A comparison of density and volume per atom in crystals of space group P4mm that contain carbon

The table below lists the density and volume per atom of 8 crystals of space group P4mm that contain carbon, calculated with PBEsol in SIESTA. Unlike the other columns, the mean atomic mass is not a result of the calculations but is obtained from the formula of each crystal.

<table>
<tr><th>crystal</th><th>mean atomic mass (u)</th><th>density (g/cm³)</th><th>volume per atom (Å³)</th></tr>
<tr><td>Mg2Co3Ni3C2</td><td>42.6</td><td>6.69</td><td>10.566</td></tr>
<tr><td>LaB5C</td><td>29.3</td><td>4.96</td><td>9.811</td></tr>
<tr><td>YB5C</td><td>22.1</td><td>3.84</td><td>9.571</td></tr>
<tr><td>CsTi2PC</td><td>54.3</td><td>3.84</td><td>23.505</td></tr>
<tr><td>RbTi2PC</td><td>44.8</td><td>3.33</td><td>22.357</td></tr>
<tr><td>NaTi2PC</td><td>32.3</td><td>2.90</td><td>18.535</td></tr>
<tr><td>KTi2PC</td><td>35.6</td><td>2.78</td><td>21.209</td></tr>
<tr><td>Na2Mg2CS</td><td>23.1</td><td>2.10</td><td>18.263</td></tr>
</table>

On the whole, a higher mean atomic mass is accompanied by a larger volume per atom. Mg2Co3Ni3C2 and NaTi2PC go against this tendency. Mg2Co3Ni3C2 has the higher mean atomic mass of the two (42.6 u against 32.3 u). Yet its volume per atom is smaller: 10.566 Å³ against 18.535 Å³. With a volume per atom of 23.505 Å³, CsTi2PC stands at the top of the set. YB5C stands at the bottom, with 9.571 Å³. Averaged over the 4 crystals that contain titanium, the volume per atom is 21.401 Å³. The remaining crystals average 12.053 Å³.